**Calculated maximum atomic spin moment and density of states near the Fermi level of crystals that contain platinum**

I computed the maximum atomic spin moment and density of states near the Fermi level of 16 crystals that contain platinum at the PBEsol level with FLEUR MaX-R8.1, and the table below summarizes the values. The structures used here are those obtained from an earlier relaxation with r2SCAN. The mean atomic mass in the table is not a result of the calculations but follows directly from the chemical formula.

```
crystal       structure  max. spin moment of an atom (μB)  DOS within 0.2 eV of the Fermi level (states/eV per atom)  mean atomic mass (u)
Al4Co2Pt             Cm                              0.55                                                       0.60                  60.1
Al3CoNiPt          Amm2                              0.59                                                       0.56                  65.6
Ni3Pt        Cu3Au type                              0.72                                                       1.63                  92.8
VPt4Ge            P-6m2                              0.91                                                       0.95                 150.6
CoPt3        Cu3Au type                              2.02                                                       1.43                 161.0
Fe2CoNi3Pt2        Pmmm                              2.98                                                       0.67                  92.1
FeCoPdPt           Pmmm                              3.10                                                       0.82                 104.1
MnCoPdPt           Pmmm                              3.62                                                       1.23                 103.8
MnGaPt2         Heusler                              3.67                                                       0.52                 128.7
MnPtGe         P4_2/mmc                              3.81                                                       0.50                 107.5
MnFePt6          P4/mmm                              3.83                                                       0.81                 160.2
MnPt2Sn         Heusler                              3.88                                                       0.51                 141.0
MnPtSn         P4_2/mmc                              3.96                                                       0.50                 122.9
MnPtAs         P4_2/mmc                              3.96                                                       0.45                 108.3
MnPtSb         P4_2/mmc                              4.00                                                       0.47                 123.9
MnPtBi         P4_2/mmc                              4.08                                                       0.51                 153.0
```

I obtain the largest maximum atomic spin moment for MnPtBi, with 4.08 μB, and the smallest for Al4Co2Pt, with 0.55 μB. In general, the maximum atomic spin moment is smaller where the density of states near the Fermi level is higher, though not in every case. This does not hold for MnCoPdPt and Al3CoNiPt. Although the density of states near the Fermi level of MnCoPdPt is higher (1.23 states/eV per atom compared with 0.56 states/eV per atom), its maximum atomic spin moment of 3.62 μB is larger than the 0.59 μB of Al3CoNiPt. I find a mean maximum atomic spin moment of 3.87 μB for the 9 crystals that contain manganese, and 1.55 μB for the rest. Replacing one element by the elements below it in the same group raises the maximum atomic spin moment at every step, as the series MnPtAs 3.96 μB, MnPtSb 4.00 μB, MnPtBi 4.08 μB shows. Some of the crystals considered here exist only on paper, and these calculations do not establish whether they can be made.